## Calculated electron affinity, minimum direct gap and ionisation energy of films with (101) faces

For 18 films with (101) faces, the table gives the electron affinity, minimum direct gap and ionisation energy as PBEsol calculations in the unnamed plane-wave code yield them.

\begin{tabular}{lrrrrr}
\hline
crystal & crystal structure & film & electron affinity (eV) & minimum direct gap (eV) & ionisation energy (eV) \\
\hline
CaWO4(101) & I4\_1/a & 9.5 Å & 1.8 & 4.3 & 6.144 \\
ZnGa2S4(101) & I-42m & 9.3 Å & 4.2 & 2.1 & 6.279 \\
LiCuS(101) & P4\_2/mmc & 9.5 Å & 2.7 & 0.8 & 3.490 \\
HfO2(101) & P4\_2/nmc & 8.8 Å & 2.6 & 4.4 & 6.806 \\
SrCu2S2(101) & I4/mmm & 10.7 Å & 3.8 & 0.7 & 4.476 \\
CaMoO4(101) & I4\_1/a & 9.5 Å & 2.5 & 3.7 & 6.172 \\
ZrO2(101) & P4\_2/nmc & 5.9 Å & 3.0 & 4.0 & 6.655 \\
Zr5Se2O8(101) & – & 15 Å, Se at the surface & 4.7 & 1.3 & 5.949 \\
Sr3Al2O6(101) & I4/mmm & 3.7 Å & 2.2 & 3.0 & 4.933 \\
YVO4(101) & I4\_1/a & 13.7 Å & 3.0 & 3.0 & 5.968 \\
HfGeO4(101) & I4\_1/a & 13.2 Å & 2.8 & 3.5 & 6.249 \\
BiVO4(101) & I4\_1/a & 9.3 Å & 3.6 & 2.5 & 6.075 \\
LaNbO4(101) & I4\_1/a & 4.9 Å & 2.5 & 4.4 & 6.895 \\
Ge3S2O4(101) & – & 7 Å, S at the surface & 5.2 & 1.1 & 6.251 \\
BeO(101) & P4\_2/mnm & 9.3 Å & 1.7 & 5.6 & 7.245 \\
Si2Sn(101) & I4\_1/amd & 4.0 Å, H-capped & 3.5 & 1.3 & 4.703 \\
GeO2(101) & rutile & 4.8 Å & 4.9 & 3.4 & 8.253 \\
ScVO4(101) & I4\_1/a & 13.2 Å & 4.0 & 2.5 & 6.544 \\
\hline
\end{tabular}

Of all entries, GeO2(101) shows the highest ionisation energy (8.253 eV), while LiCuS(101) shows the lowest (3.490 eV). A higher ionisation energy usually goes with a larger minimum direct gap, although the trend is not strict.

Compare Ge3S2O4(101) with Sr3Al2O6(101): the ionisation energy of Ge3S2O4(101), 6.251 eV, exceeds that of Sr3Al2O6(101), 4.933 eV, yet the minimum direct gap of Ge3S2O4(101), 1.1 eV, is smaller than the 3.0 eV of Sr3Al2O6(101). CaMoO4(101) and Ge3S2O4(101) have nearly the same ionisation energy, 6.172 eV and 6.251 eV, but their minimum direct gap differs clearly: 3.7 eV against 1.1 eV. A mean ionisation energy of 6.439 eV characterizes the 14 crystals that contain oxygen, while the remaining crystals average 4.737 eV.